Using r2SCAN as implemented in VASP, the maximum atomic spin moments were computed for 9 crystals that contain sodium. The table summarizes these values. All structures had first been relaxed using PBE+U, and these calculations start from the relaxed geometries. The mean atomic mass is derived from the composition given by the formula, not from any calculation.

\begin{tabular}{lrrr}
\hline
crystal & structure & max. spin moment of an atom (μB) & mean atomic mass (u) \\
\hline
NaCr7O12 & Im-3 & 2.99 & 28.95 \\
KNaFeF5 & C2/m & 4.26 & 26.62 \\
Na5Mn2Ni5O12 & C2 & 3.02 & 29.59 \\
NaV2TlO6 & C2/c & 0.00 & 42.52 \\
Na3MnCo3O8 & R-3m & 2.92 & 28.58 \\
Na4VAuO5 & Cmcm & 0.97 & 38.17 \\
NaCrTlO3 & Pna2\_1 & 1.95 & 54.56 \\
Na2FeF5 & C2/c & 4.28 & 24.60 \\
NaTaMnO5 & C2/c & 2.77 & 42.36 \\
\hline
\end{tabular}

A higher mean atomic mass usually goes together with a smaller maximum atomic spin moment in this table. The comparison of Na5Mn2Ni5O12 with Na3MnCo3O8 runs against this pattern. Although Na5Mn2Ni5O12 has a higher mean atomic mass (29.59 u versus 28.58 u), its maximum atomic spin moment of 3.02 μB is larger than that of Na3MnCo3O8 (2.92 μB). The maximum atomic spin moment ranges from 0.00 μB for NaV2TlO6 to 4.28 μB for Na2FeF5.